Using MACE with MACE-MPA-0, shear modulus, lattice parameter a, elastic constant C11 and elastic constant C44 were calculated for 8 crystals with the half-Heusler structure that contain arsenic. The table gives the results.

```json
[
  {"crystal": "LiZnAs", "shear modulus (GPa)": 32.4, "a (Å)": 5.99, "C11 (GPa)": 95.3, "C44 (GPa)": 37.3},
  {"crystal": "PdGeAs", "shear modulus (GPa)": 11.5, "a (Å)": 6.10, "C11 (GPa)": 109.1, "C44 (GPa)": 8.0},
  {"crystal": "FeSiAs", "shear modulus (GPa)": 8.7, "a (Å)": 5.52, "C11 (GPa)": 129.7, "C44 (GPa)": 6.0},
  {"crystal": "PtGeAs", "shear modulus (GPa)": 28.6, "a (Å)": 6.11, "C11 (GPa)": 165.7, "C44 (GPa)": 25.5},
  {"crystal": "ScNiAs", "shear modulus (GPa)": 68.1, "a (Å)": 5.82, "C11 (GPa)": 209.1, "C44 (GPa)": 77.9},
  {"crystal": "HfIrAs", "shear modulus (GPa)": 57.4, "a (Å)": 6.13, "C11 (GPa)": 256.1, "C44 (GPa)": 59.2},
  {"crystal": "TiIrAs", "shear modulus (GPa)": 42.7, "a (Å)": 5.96, "C11 (GPa)": 256.4, "C44 (GPa)": 40.8},
  {"crystal": "ZrCoAs", "shear modulus (GPa)": 86.4, "a (Å)": 5.84, "C11 (GPa)": 309.0, "C44 (GPa)": 86.2}
]
```

Ranking the crystals by shear modulus gives the same sequence as ranking them by elastic constant C44, entry for entry.